The densities of states near the Fermi level given here for 9 crystals that contain oxygen are calculated values (PBEsol, CP2K 2026.2). Prior to these calculations, the crystal structures were relaxed with r2SCAN. Mean atomic masses were computed from the formula of each crystal and are not results of the calculations.

```json
[
  {"crystal": "CrSO6", "structure": "P4/mmm", "mean atomic mass (u)": 23, "DOS within 0.2 eV of the Fermi level (states/eV per atom)": 0.658},
  {"crystal": "BaNbAl2O6", "structure": "I-42m", "mean atomic mass (u)": 38, "DOS within 0.2 eV of the Fermi level (states/eV per atom)": 0.571},
  {"crystal": "NbO2", "structure": "rutile", "mean atomic mass (u)": 42, "DOS within 0.2 eV of the Fermi level (states/eV per atom)": 0.480},
  {"crystal": "BaYFe2O5", "structure": "P4/mmm", "mean atomic mass (u)": 46, "DOS within 0.2 eV of the Fermi level (states/eV per atom)": 0.430},
  {"crystal": "TlW2BiO6", "structure": "Pmm2", "mean atomic mass (u)": 88, "DOS within 0.2 eV of the Fermi level (states/eV per atom)": 0.325},
  {"crystal": "CrWAsO", "structure": "P4/nmm", "mean atomic mass (u)": 82, "DOS within 0.2 eV of the Fermi level (states/eV per atom)": 0.285},
  {"crystal": "Ba2TaFeO6", "structure": "P4/mmm", "mean atomic mass (u)": 61, "DOS within 0.2 eV of the Fermi level (states/eV per atom)": 0.214},
  {"crystal": "K2Ga2TeSO2", "structure": "Pmm2", "mean atomic mass (u)": 51, "DOS within 0.2 eV of the Fermi level (states/eV per atom)": 0.158},
  {"crystal": "ZrO", "structure": "P-62m", "mean atomic mass (u)": 54, "DOS within 0.2 eV of the Fermi level (states/eV per atom)": 0.056}
]
```

In general, the mean atomic mass is lower where the density of states near the Fermi level is higher. TlW2BiO6 and K2Ga2TeSO2 do not follow this trend. TlW2BiO6 has the higher density of states near the Fermi level (0.325 states/eV per atom against 0.158 states/eV per atom), but its mean atomic mass is higher (88 u against 51 u). CrWAsO and ZrO also depart from the trend. CrWAsO has the higher density of states near the Fermi level (0.285 states/eV per atom against 0.056 states/eV per atom) but the higher mean atomic mass (82 u against 54 u). The density of states near the Fermi level ranges from 0.056 states/eV per atom for ZrO to 0.658 states/eV per atom for CrSO6.